Calculated bulk modulus, Young's modulus, density and Debye temperature of 10 crystals that contain silicon are collected in the table. All values were obtained with PET-OMat-S in UPET 0.3.1.

```
crystal        structure  bulk modulus (GPa)  Young's modulus (GPa)  density (g/cm³)  elastic Debye temperature (K)
CoWSi2            P4/mmm               205.2                 200.41              9.7                         396.88
NbPtSi2           P4/mmm               181.1                 100.21              9.6                         263.96
Pd4SiGe3              Pm               126.6                 119.07              8.6                         298.35
ZrHfSiGe          P2_1/m               130.2                 182.08              8.5                         366.76
GaNi6Si2           P-62m               186.6                 197.57              7.8                         459.63
Zr2HfTiSi4Ge4         C2               117.8                 199.53              6.6                         450.55
ZrTi2TaSi6Ge2         C2               134.8                 235.05              6.1                         526.87
Ni2PdRuSi8        P4/mmm               147.5                  85.12              5.3                         332.15
Ti2SiC            Pmn2_1               159.5                 227.64              4.6                         635.80
Si3N4              Fd-3m               302.2                 585.78              3.9                        1279.44
```

The Debye temperature mostly increases together with the Young's modulus. The trend does not hold for CoWSi2 and GaNi6Si2. Although the Young's modulus of CoWSi2 is higher (200.41 GPa compared with 197.57 GPa), its Debye temperature is lower, at 396.88 K against 459.63 K. Si3N4 has the highest Debye temperature in the table, and NbPtSi2 has the lowest Debye temperature.